**Calculated density of states near the Fermi level and mean nearest-neighbour distance for films with (100) faces**

For 11 films with (100) faces, density of states near the Fermi level and mean nearest-neighbour distance were calculated with PBEsol using VASP and are tabulated below.

\begin{tabular}{lrrrr}
\hline
crystal & crystal structure & film & DOS within 0.2 eV of the Fermi level (states/eV per atom) & mean nearest-neighbour distance (Å) \\
\hline
Al2CoCu(100) & Pmn2\_1 & 6.2 Å & 0.700 & 2.4261 \\
BaNi2AsP(100) & I4mm & 5.9 Å & 0.642 & 2.4209 \\
SrPd2Ge2(100) & I4/mmm & 4.4 Å & 0.621 & 2.5678 \\
MnFeCo(100) & I4mm & 7.0 Å & 1.230 & 2.3819 \\
LaYSi(100) & I4/mmm & 4.4 Å & 1.409 & 2.8972 \\
TiW(100) & Cmmm & 9.4 Å & 1.402 & 2.6451 \\
PtGe2(100) & Pnnm & 8.6 Å & 0.640 & 2.4587 \\
SrCu2Sb2(100) & P4/nmm & 9.0 Å & 0.395 & 2.7059 \\
LaOs2Si2(100) & I4/mmm & 4.2 Å & 1.065 & 2.5299 \\
Al2Ni(100) & Immm & 7.8 Å & 0.320 & 2.4865 \\
Co2NiPt3(100) & C2/m & 19.6 Å & 1.210 & 2.5650 \\
\hline
\end{tabular}

At 1.409 states/eV per atom, the density of states near the Fermi level of LaYSi(100) is the highest density of states near the Fermi level in the table. At 0.320 states/eV per atom, that of Al2Ni(100) is the lowest density of states near the Fermi level. The density of states near the Fermi level does not follow the mean nearest-neighbour distance in any clear way here. With mean nearest-neighbour distance values of 2.5678 Å and 2.5650 Å, SrPd2Ge2(100) and Co2NiPt3(100) are close, yet their density of states near the Fermi level differs clearly: 0.621 states/eV per atom against 1.210 states/eV per atom.